### Computed mean nearest-neighbour distance and density in crystals of space group R3m that contain antimony

Calculations with LDA in the unnamed plane-wave code give the mean nearest-neighbour distance and density of the 10 crystals of space group R3m that contain antimony listed here. The mean atomic mass follows from the formula alone and does not come from the calculations.

```
crystal      mean atomic mass (u)  mean nearest-neighbour distance (Å)  density (g/cm³)
GaInSb2                       107                                 2.67             5.81
Al2InBSb4                      83                                 2.52             5.14
GaInSbAs                       95                                 2.58             5.71
GaAlSb2                        85                                 2.63             5.03
Ga3InSbP3                      67                                 2.41             4.92
GaIn3SbP3                      79                                 2.47             5.15
BiSbSe3                       114                                 2.84             7.18
AlGa4In3Sb8                   102                                 2.66             5.62
Al3InSb4                       85                                 2.66             4.78
Al3Ga4InSb8                    91                                 2.64             5.24
```

As a rule, the crystals with the higher density are also those whose mean atomic mass is higher. GaIn3SbP3 and Al3InSb4 go against this tendency. The density of GaIn3SbP3 is higher (5.15 g/cm³ against 4.78 g/cm³), while its mean atomic mass is lower: 79 u against 85 u. Although its atoms are heavier, Al3InSb4 is the less dense of the two because they take up more room, with a volume per atom of 29.67 Å³ against 25.35 Å³ for GaIn3SbP3. Density is the mean atomic mass divided by the volume per atom, so the extra volume accounts for the result. The highest density in the table belongs to BiSbSe3 (7.18 g/cm³), the lowest to Al3InSb4 (4.78 g/cm³).